The effective electron mass and density of 7 crystals that contain magnesium were computed with SIESTA 5.4.2, using BLYP+D3, and are shown in the following table. The mean atomic mass column needs no calculation, since it follows from the formula alone.

| crystal | structure | electron mass (mₑ) | density (g/cm³) | mean atomic mass (u) |
|---|---|---|---|---|
| Mg3ZnS2O2 | Cmmm | 0.32 | 3.390 | 29.30 |
| MgZn3O4 | Pmm2 | 0.22 | 4.730 | 35.56 |
| NaLaMg4P4 | P2/m | 0.45 | 2.872 | 38.30 |
| MgCdCl4 | C2/m | 0.47 | 3.250 | 46.42 |
| NaLaMg4As4 | P2/m | 0.41 | 3.915 | 55.88 |
| MgGeAs2 | Pna2_1 | 0.07 | 4.058 | 61.69 |
| NaLaMg4Bi4 | P2/m | 0.23 | 5.961 | 109.50 |

On the whole, a larger effective electron mass goes together with a lower density in this table. The tendency does not hold for NaLaMg4Bi4 and MgGeAs2. With 0.23 mₑ against 0.07 mₑ, NaLaMg4Bi4 has the larger effective electron mass, but with 5.961 g/cm³ against 4.058 g/cm³, its density is higher. Of the crystals in the table, NaLaMg4Bi4 has the highest density (5.961 g/cm³) and NaLaMg4P4 the lowest (2.872 g/cm³).